### Computed values of formation energy, net spin moment per atom and volume per atom for crystals that contain boron

Using PBE in VASP 6.6.1, the formation energy, net spin moment per atom and volume per atom were calculated for 12 crystals that contain boron, and these values make up the table below.

```json
[
  {"crystal": "Mn5SiB2 (I4/mcm)", "formation energy (eV/atom)": -0.41, "net moment per atom (μB)": 0.961, "volume per atom (Å³)": 9.9},
  {"crystal": "Mn3FeB3 (Cmcm)", "formation energy (eV/atom)": -0.36, "net moment per atom (μB)": 0.909, "volume per atom (Å³)": 8.7},
  {"crystal": "Mg2Co5NiB2 (P4/mbm)", "formation energy (eV/atom)": -0.15, "net moment per atom (μB)": 0.259, "volume per atom (Å³)": 10.6},
  {"crystal": "Cr3FeCo3B7 (Cmcm)", "formation energy (eV/atom)": -0.33, "net moment per atom (μB)": 0.180, "volume per atom (Å³)": 8.3},
  {"crystal": "Cr9FeB6 (I4/m)", "formation energy (eV/atom)": -0.41, "net moment per atom (μB)": 0.084, "volume per atom (Å³)": 9.1},
  {"crystal": "Nb7Co6B2C6 (P6/m)", "formation energy (eV/atom)": -0.07, "net moment per atom (μB)": 0.039, "volume per atom (Å³)": 11.4},
  {"crystal": "LaNi3B (Imma)", "formation energy (eV/atom)": -0.44, "net moment per atom (μB)": 0.000, "volume per atom (Å³)": 14.5},
  {"crystal": "Y3NiB7 (Cmcm)", "formation energy (eV/atom)": -0.52, "net moment per atom (μB)": 0.000, "volume per atom (Å³)": 11.5},
  {"crystal": "Fe2Rh3B2C2 (P6_3/mmc)", "formation energy (eV/atom)": 0.01, "net moment per atom (μB)": 0.000, "volume per atom (Å³)": 9.9},
  {"crystal": "Ti2V2Pt4B7 (I4/mmm)", "formation energy (eV/atom)": -0.24, "net moment per atom (μB)": 0.000, "volume per atom (Å³)": 11.1},
  {"crystal": "TaCoB (Pmmn)", "formation energy (eV/atom)": -0.62, "net moment per atom (μB)": 0.000, "volume per atom (Å³)": 10.9},
  {"crystal": "Nb2FeB2 (Pmc2_1)", "formation energy (eV/atom)": -0.61, "net moment per atom (μB)": 0.000, "volume per atom (Å³)": 11.5}
]
```

Of all the crystals in the table, LaNi3B has the largest volume per atom at 14.5 Å³, while Cr3FeCo3B7 has the smallest volume per atom at 8.3 Å³. There is a tendency in the table for a larger net spin moment per atom to go together with a smaller volume per atom, even if not every crystal fits it. When Nb7Co6B2C6 and Fe2Rh3B2C2 are compared, the tendency is reversed: Nb7Co6B2C6 has the larger net spin moment per atom, 0.039 μB against 0.000 μB, yet its volume per atom is larger, 11.4 Å³ against 9.9 Å³. The 3 crystals that contain nickel have a mean volume per atom of 12.2 Å³, compared with 10.1 Å³ for the rest.